**Computed maximum gap near the Fermi level and outward shift of the neighbours for point defects in crystals that contain lead**

Listed below are the maximum gap near the Fermi level and outward shift of the neighbours of 6 point defects in crystals that contain lead. All values are calculated, with rev-vdW-DF2 as the method and Quantum ESPRESSO as the program.

| crystal | crystal structure | defect | max. gap near the Fermi level (eV) | mean outward shift of neighbours (Å) |
|---|---|---|---|---|
| Sr2Pb2SO3 | Fmm2 | O vacancy (site 1 of 2), cell of 31 atoms | 0.5 | 0.09 |
| SnPb4Te2S3 | R3m | Pb vacancy (site 1 of 4), cell of 29 atoms | 0.4 | 0.04 |
| MgPbO2 | P4mm | Mg vacancy (site 3 of 3), cell of 23 atoms | 1.2 | 0.02 |
| PbO | P4/nmm | O vacancy, −1.5% biaxial strain in the (001) plane, cell of 31 atoms | 0.4 | -0.07 |
| PbS | P6_3mc | S vacancy, cell of 35 atoms | 0.2 | -0.09 |
| CdPbBr4 | P2/m | Cd-on-Pb antisite, cell of 24 atoms | 2.5 | -0.21 |

The values of maximum gap near the Fermi level and outward shift of the neighbours do not appear to be related in any systematic way here. For the 3 entries that contain sulfur, the mean maximum gap near the Fermi level amounts to 0.4 eV, as against 1.4 eV for the remainder.